Below you will find 8 crystals with the fluorite structure. Their lattice parameter a, density, formation energy and Poisson's ratio were calculated with PET-MAD-S 1.6, and UPET was the program used.

\begin{tabular}{lrrrr}
\hline
crystal & a (Å) & density (g/cm³) & formation energy (eV/atom) & Poisson's ratio \\
\hline
AuGe2 & 6.26 & 9.25 & 0.165 & 0.42 \\
BaCl2 & 7.34 & 3.50 & -2.981 & 0.32 \\
LaH2 & 5.67 & 5.13 & -0.711 & 0.21 \\
PtPb2 & 6.77 & 13.06 & -0.295 & 0.35 \\
BaF2 & 6.19 & 4.91 & -4.226 & 0.30 \\
PbF2 & 5.93 & 7.82 & -2.596 & 0.35 \\
SrCl2 & 6.99 & 3.08 & -2.879 & 0.33 \\
PtSn2 & 6.48 & 10.56 & -0.440 & 0.37 \\
\hline
\end{tabular}

As a general pattern, the formation energy tends to be higher where the Poisson's ratio is higher. Some crystals may not follow it. Not every pair follows it. Compare BaCl2 and LaH2: the Poisson's ratio of BaCl2 is 0.32, that of LaH2 is 0.21, but for the formation energy we find −2.981 eV/atom for BaCl2 and −0.711 eV/atom for LaH2, so the formation energy of BaCl2 is lower. A quick scan shows that the Poisson's ratio ranges from 0.21 for LaH2 up to 0.42 for AuGe2.